**Crystals that contain palladium: Poisson's ratio, volume per atom and longitudinal speed of sound**

Below are calculated values of Poisson's ratio, volume per atom and longitudinal speed of sound for 13 crystals that contain palladium. The calculations used MACE-MPA-0 in MACE.

```
crystal	Poisson's ratio	volume per atom (Å³)	longitudinal speed of sound (km/s)
Co3Pd (Cmmm)	0.2683	12.22	5.763
Co4Ni8PdPt (P2/m)	0.2932	11.78	5.758
MnFePd (I4mm)	0.2959	13.77	4.553
FePd3 (Cu3Au type)	0.2973	14.80	5.145
Pd3Rh5Mo (Imm2)	0.3021	14.68	5.546
Mn2Ni6Pd3Pt (Pmm2)	0.3074	12.98	5.161
Ni6PdIrSi8 (Pm)	0.3140	12.75	5.973
Pd3PtSi3Ge (Pm)	0.3264	15.23	4.895
Ag3Pd (Cu3Au type)	0.3383	17.24	3.789
Pd5Pt3Ge8 (Pm)	0.3474	16.61	4.110
Ni2Pd4Sn3 (Amm2)	0.3756	16.37	4.241
NiPd5Ge3 (Amm2)	0.3783	14.96	4.492
PdSi (P2_13)	0.4057	14.15	4.313
```

Where the volume per atom is larger, the longitudinal speed of sound is mostly lower. Pd3PtSi3Ge and PdSi do not fit the tendency. The volume per atom is 15.23 Å³ for Pd3PtSi3Ge and 14.15 Å³ for PdSi. The longitudinal speed of sound is 4.895 km/s for Pd3PtSi3Ge and 4.313 km/s for PdSi, so the longitudinal speed of sound of Pd3PtSi3Ge is higher. One more exception comes from FePd3 and MnFePd. Although the volume per atom of FePd3 is larger at 14.80 Å³, compared with 13.77 Å³ for MnFePd, the longitudinal speed of sound of FePd3 is higher at 5.145 km/s, compared with 4.553 km/s for MnFePd.